# Films that contain tungsten: surface energy and mean nearest-neighbour distance

Calculations with SevenNet-l3i5, performed in SevenNet, yield the surface energy and mean nearest-neighbour distance of the 12 films that contain tungsten listed below.

| crystal | crystal structure | film | surface energy (J/m²) | mean nearest-neighbour distance (Å) |
|---|---|---|---|---|
| ZnWO4(001) | P2/c | 7.5 Å | 1.010 | 1.89 |
| HfWO4(100) | Cmmm | 10.2 Å | 1.137 | 2.03 |
| TiWN2(10-10) | P-3m1 | 9.9 Å | 1.006 | 2.06 |
| HfWC(11-20) | P3m1 | 7.8 Å | 2.921 | 2.11 |
| WN(11-20) | WC type | 14.3 Å | 1.618 | 2.15 |
| WP(001) | Pnma | 6.3 Å | 1.627 | 2.47 |
| WMoSi4(110) | P4/mmm | 4.5 Å | 1.389 | 2.61 |
| W4Mo(010) | Fmmm | 6.7 Å | 3.019 | 2.66 |
| W3Mo(010) | Immm | 4.5 Å | 3.035 | 2.67 |
| WMo2(010) | Fmmm | 8.9 Å | 2.833 | 2.69 |
| TaW3(110) | Fm-3m | 9.0 Å | 3.084 | 2.71 |
| NbW(010) | Cmme | 9.1 Å | 2.697 | 2.72 |

The surface energy ranges from 1.006 J/m² for TiWN2(10-10) to 3.084 J/m² for TaW3(110). Crystals with a higher surface energy tend to have a larger mean nearest-neighbour distance as well. Of HfWC(11-20) and WMoSi4(110), it is HfWC(11-20) that has the higher surface energy (2.921 J/m², against 1.389 J/m² for WMoSi4(110)). Its mean nearest-neighbour distance, however, is smaller: 2.11 Å against 2.61 Å. A further exception is W4Mo(010), whose surface energy of 3.019 J/m² is higher than the 2.697 J/m² of NbW(010), while its mean nearest-neighbour distance of 2.66 Å is smaller than that of NbW(010) (2.72 Å).